Using HSE06 in Quantum ESPRESSO, we calculated the band gaps of 7 crystals of space group R3c, which the table below summarizes. All structures used here were relaxed beforehand with r2SCAN. The mean atomic mass follows from the formula alone and does not depend on the calculations.

```
crystal	mean atomic mass (u)	band gap (eV)
MgSiO3	20	7.6
MgTiO3	24	5.1
LiNbO3	30	5.0
CaTiO3	27	4.4
CdTiO3	42	3.9
SrTiO3	37	3.6
TiMnO3	30	3.1
```

The mean atomic mass mostly decreases as the band gap increases. CdTiO3 departs from this trend. Its band gap is larger than that of TiMnO3 (3.9 eV against 3.1 eV), yet its mean atomic mass is higher (42 u against 30 u). Values of the band gap lie between 3.1 eV, for TiMnO3, and 7.6 eV, for MgSiO3.